The volume per atom, elastic constant C13 and density shown here for 13 crystals of four elements are calculated values. MACE 0.3.16 was used, with MACE-MPA-0 as the method.

| crystal | structure | volume per atom (Å³) | C13 (GPa) | density (g/cm³) |
|---|---|---|---|---|
| AlInB2N4 | P-4m2 | 9.15 | 162.81 | 4.98 |
| HfTaGaCo3 | P-6m2 | 13.59 | 139.77 | 12.34 |
| HfZn2GeO6 | R3 | 10.91 | 97.91 | 7.27 |
| ScFeBC | P4mm | 10.79 | 97.44 | 4.75 |
| ZnCuSi2O6 | R3 | 9.34 | 94.52 | 5.00 |
| Ba2ZrHfN4 | P4mm | 18.56 | 74.65 | 6.71 |
| Co2Cu3AgSn2 | R3m | 14.75 | 74.26 | 9.20 |
| Sr3Zr2SnO9 | P4/mmm | 14.48 | 74.12 | 5.41 |
| Y2GaInO6 | P-3m1 | 14.51 | 72.32 | 5.25 |
| YScTa2O8 | I-4 | 12.05 | 69.98 | 7.16 |
| ZnBeSn2As4 | I-42m | 24.41 | 51.43 | 5.20 |
| CrMoPb2O8 | I-4m2 | 17.45 | 43.55 | 5.47 |
| RbScCuN2 | P-4m2 | 19.32 | 22.49 | 3.82 |

Among the listed crystals, the elastic constant C13 is highest for AlInB2N4, at 162.81 GPa, and lowest for RbScCuN2, at 22.49 GPa. When the crystals are compared by elastic constant C13, those with the higher values are mostly found to have a smaller volume per atom. An exception is found for Ba2ZrHfN4 and YScTa2O8: the elastic constant C13 of Ba2ZrHfN4 is higher (74.65 GPa against 69.98 GPa), yet its volume per atom is larger (18.56 Å³ against 12.05 Å³).